For this exercise we take 16 films with (11-20) faces and tabulate their electron affinity, ionisation energy and minimum direct gap, values that were calculated with SCAN using VASP 6.6.1. The calculations were done on structures relaxed beforehand with a separate method, PBE.

\begin{tabular}{lrrrrr}
\hline
crystal & crystal structure & film & electron affinity (eV) & ionisation energy (eV) & minimum direct gap (eV) \\
\hline
Al2SbAs(11-20) & R3m & 6.3 Å & 5.028 & 5.3 & 0.29 \\
GaInAsP(11-20) & R3m & 6.2 Å & 4.605 & 5.3 & 1.00 \\
SiC(11-20) & P-6m2 & 10.8 Å & 4.406 & 5.2 & 1.29 \\
GeTe(11-20) & R3m & 16.9 Å & 4.212 & 4.9 & 0.73 \\
Cd5Te4S(11-20) & R3m & 9.2 Å & 4.037 & 5.7 & 1.62 \\
Al4GaP5(11-20) & R3m & 3.9 Å & 3.725 & 6.2 & 2.56 \\
Ge(11-20) & P6\_3/mmc & 16.2 Å, H-capped & 3.704 & 4.4 & 0.69 \\
Al2Ga3As3P2(11-20) & R3m & 4.0 Å & 3.660 & 5.7 & 2.20 \\
Mg3Bi2(11-20) & P-3m1 & 4.7 Å & 3.633 & 4.7 & 1.09 \\
Al2PN(11-20) & P3m1 & 7.0 Å & 3.628 & 5.6 & 1.93 \\
MgAlGaO4(11-20) & R3m & 4.8 Å & 3.599 & 6.8 & 3.20 \\
PbSnS2(11-20) & R-3m & 8.4 Å & 3.414 & 4.7 & 1.44 \\
Mg4TeSe3(11-20) & R3m & 8.7 Å & 3.253 & 6.1 & 2.84 \\
Mg2SeS(11-20) & P3m1 & 10.3 Å & 3.028 & 6.5 & 3.51 \\
YAlO3(11-20) & R-3c & 10.6 Å & 2.224 & 6.8 & 4.56 \\
CsNaCl2(11-20) & R-3m & 8.9 Å & 1.060 & 6.2 & 5.13 \\
\hline
\end{tabular}

The minimum direct gap and the ionisation energy tend to rise together: where the minimum direct gap is larger, the ionisation energy is usually higher too. One exception is Mg3Bi2(11-20) compared with Al2SbAs(11-20). Its minimum direct gap of 1.09 eV exceeds the 0.29 eV of Al2SbAs(11-20), while its ionisation energy of 4.7 eV is lower than the 5.3 eV of Al2SbAs(11-20). Taking the 6 crystals that contain aluminium as one group, we find a mean ionisation energy of 6.1 eV, and for all other crystals 5.4 eV.